# Results for point defects in crystals that contain oxygen: outward shift of the neighbours and maximum shift of a host atom

The table lists 8 point defects in crystals that contain oxygen with their outward shift of the neighbours and maximum shift of a host atom. All values were calculated with PBEsol in VASP.

\begin{tabular}{lrrrr}
\hline
crystal & crystal structure & defect & mean outward shift of neighbours (Å) & max. shift of a host atom (Å) \\
\hline
SiO2 & C222\_1 & O vacancy (site 2 of 3), cell of 35 atoms & -0.47 & 0.96 \\
Zr2HfNbO8 & I-42m & Nb-on-Zr antisite, cell of 24 atoms & -0.08 & 0.37 \\
TiFe2PbO6 & R3 & Ti-on-Fe antisite (site 2 of 2), cell of 40 atoms & -0.06 & 0.10 \\
TiNbPb2O6 & P4/mmm & Pb vacancy, cell of 29 atoms & 0.05 & 0.21 \\
La3YO6 & P3m1 & O vacancy (site 4 of 6), cell of 29 atoms & 0.09 & 0.10 \\
Zn3BeO4 & I-42m & Be vacancy, cell of 31 atoms & 0.24 & 0.24 \\
MgZnO2 & P3m1 & Mg vacancy (site 3 of 3), cell of 35 atoms & 0.29 & 0.59 \\
VO2 & P4\_2/mnm & O vacancy, cell of 23 atoms & 0.32 & 0.38 \\
\hline
\end{tabular}

Across these crystals, the maximum shift of a host atom says little about the outward shift of the neighbours.